Comparing iridium vacancies by maximum shift of a host atom and defect formation energy

For 19 iridium vacancies, the table gives the maximum shift of a host atom and defect formation energy as calculated with PET-OMAD-S. The calculations were run in UPET.

```
crystal    crystal structure                                                                              defect  max. shift of a host atom (Å)  defect formation energy (eV)
Li2InIr                F-43m                                                        Ir vacancy, cell of 31 atoms                           0.09                           0.2
IrSn               NiAs type                                                        Ir vacancy, cell of 35 atoms                           0.07                           0.5
AlIr                    P3m1  Ir vacancy (site 2 of 4), −3% biaxial strain in the (0001) plane, cell of 31 atoms                           0.13                           0.7
LaIr3Ge2              P6/mmm                                                        Ir vacancy, cell of 35 atoms                           0.11                           0.9
Ir2RuWO8                Cmmm                                                        Ir vacancy, cell of 23 atoms                           0.23                           0.9
Zr2Ir                 I4/mcm                                                        Ir vacancy, cell of 23 atoms                           0.05                           1.0
Cu7Ir                 P4/mmm                                                        Ir vacancy, cell of 31 atoms                           0.05                           1.2
Al2CuIr                 Pmmm                 Ir vacancy, −3% biaxial strain in the (100) plane, cell of 31 atoms                           0.11                           1.3
LiGa2Ir               I4/mmm               Ir vacancy, +1.5% biaxial strain in the (001) plane, cell of 31 atoms                           0.06                           1.6
PtIrSi2               P2_1/m                                                        Ir vacancy, cell of 31 atoms                           0.14                           2.1
SrCaIr3O8                R3m                                                        Ir vacancy, cell of 25 atoms                           0.34                           2.2
YIr2             cubic Laves                                                        Ir vacancy, cell of 23 atoms                           0.06                           2.3
Ti5Ir6Mo                  Pm                                          Ir vacancy (site 4 of 6), cell of 23 atoms                           0.21                           2.4
CuIr2S4               spinel                                                        Ir vacancy, cell of 27 atoms                           0.17                           2.4
TiIr2RuO8               Cmm2                                          Ir vacancy (site 2 of 2), cell of 23 atoms                           0.29                           2.8
Nb3Ir                  Pm-3n                                                        Ir vacancy, cell of 31 atoms                           0.01                           2.9
IrO2                P4_2/mnm                                                        Ir vacancy, cell of 23 atoms                           0.13                           3.1
NbIrRu2               P4/mmm                                                        Ir vacancy, cell of 31 atoms                           0.02                           3.1
LaIrSi3                 I4mm                                                        Ir vacancy, cell of 44 atoms                           0.19                           3.5
```

There is no clear connection here between the maximum shift of a host atom and the defect formation energy. Taken together, the 4 crystals in the table that contain oxygen have a mean maximum shift of a host atom of 0.25 Å. For the other crystals, the mean is 0.10 Å. At 0.34 Å, the maximum shift of a host atom of the Ir vacancy in SrCaIr3O8 is the largest in this set, while the Ir vacancy in Nb3Ir has the smallest maximum shift of a host atom, 0.01 Å. The defect energies are given for neutral defects, with atoms exchanged with the pure elements.